# Table of c-axis Drude plasma energy and product of resistivity and mean free path for crystals of space group I4/mmm

Below are the c-axis Drude plasma energy and product of resistivity and mean free path of 14 crystals of space group I4/mmm, all computed with PBEsol using GPAW.

```
crystal   c-axis Drude plasma energy (eV)  resistivity × mean free path (×10⁻¹⁶ Ω m²)
Cu2Pd                               7.058                                        10.0
ScAu2                               4.085                                        16.2
Pt2Si                               9.128                                        10.9
Ta2CuRu                             5.485                                         8.1
InAu2                               7.894                                         9.1
BaRh2As2                            4.207                                        14.4
NbAl3                               1.736                                        73.7
LaRh2B2C                            3.671                                        13.3
AgAu2                               8.708                                         9.1
TaAl3                               2.053                                        49.8
LaNi2B2C                            3.946                                        11.8
Ba                                  3.023                                        23.1
Hf2Cu                               3.233                                        17.3
CuPd3                               4.085                                         7.5
```

Where the product of resistivity and mean free path is larger, the c-axis Drude plasma energy is usually lower. Pt2Si and CuPd3 are an exception. With 10.9 ×10⁻¹⁶ Ω m² against 7.5 ×10⁻¹⁶ Ω m², Pt2Si has the larger product of resistivity and mean free path, yet its c-axis Drude plasma energy of 9.128 eV is higher than the 4.085 eV of CuPd3. The product of resistivity and mean free path ranges from 7.5 ×10⁻¹⁶ Ω m² for CuPd3 to 73.7 ×10⁻¹⁶ Ω m² for NbAl3.